Results for crystals of space group P-62m: formation energy, elastic constant C33, elastic constant C13 and Debye temperature

For 16 crystals of space group P-62m, the formation energy, elastic constant C33, elastic constant C13 and Debye temperature were computed at the PET-MAD-S 1.6 level in UPET 0.3.1 and are listed here.

| crystal | formation energy (eV/atom) | C33 (GPa) | C13 (GPa) | elastic Debye temperature (K) |
|---|---|---|---|---|
| ScTi5 | 0.038 | 164 | 60 | 302.1 |
| Ga2InAg3C3 | 0.555 | 252 | 34 | 350.4 |
| TaAs | 0.049 | 196 | 101 | 214.6 |
| ScIrSb | -0.823 | 197 | 99 | 246.0 |
| HfRhSi | -1.106 | 256 | 130 | 399.4 |
| TaN | -1.299 | 624 | 116 | 515.6 |
| W2MoN3 | -0.280 | 625 | 230 | 460.5 |
| Ca3Ag3AsP2 | -0.888 | 128 | 43 | 340.9 |
| Ga2InHg3C3 | 0.671 | 129 | 31 | 247.0 |
| Ca3Ag3As2P | -0.889 | 121 | 37 | 321.9 |
| Sc6VTe2 | -0.626 | 71 | 42 | 311.9 |
| Ta3V7C6 | -0.327 | 434 | 122 | 547.2 |
| Ta5NbN6 | -1.307 | 624 | 118 | 542.2 |
| YAgSi | -0.650 | 148 | 59 | 352.3 |
| Ti3In3Ir2 | -0.603 | 238 | 87 | 317.9 |
| Ga2InAu3C3 | 0.501 | 371 | 55 | 242.6 |

The highest elastic constant C33 in the table was found for W2MoN3, at 625 GPa. The lowest elastic constant C33 was that of Sc6VTe2, at 71 GPa. There was a general trend in the table for the elastic constant C33 to be higher when the elastic constant C13 was higher. An exception to this was found in TaAs compared with Ga2InAu3C3: 101 GPa against 55 GPa for the elastic constant C13, which is higher for TaAs, but 196 GPa against 371 GPa for the elastic constant C33, which is lower for TaAs. Averaged over the 3 crystals that contain nitrogen, the elastic constant C33 was 624 GPa. For the remaining crystals the mean was 208 GPa.